# Table of band gap and shear modulus for crystals that contain silicon

The table lists band gap and shear modulus for 7 crystals that contain silicon. All values were calculated at the r2SCAN level with VASP 6.6.1.

| crystal | band gap (eV) | shear modulus (GPa) |
|---|---|---|
| Hf2SiN4 (spinel) | 0.000 | 162.2 |
| Nb4Co4Si3Ge (P-43m) | 1.081 | 116.0 |
| IrSi (P2_13) | 0.000 | 94.8 |
| Si7Ge (Pm) | 0.516 | 67.3 |
| Si6GeSn (Cm) | 0.601 | 59.7 |
| Be2SiSnSb3As (P1) | 0.309 | 41.3 |
| Ba2Si (antifluorite) | 0.182 | 12.0 |

In this table, shear modulus does not follow band gap in any clear way.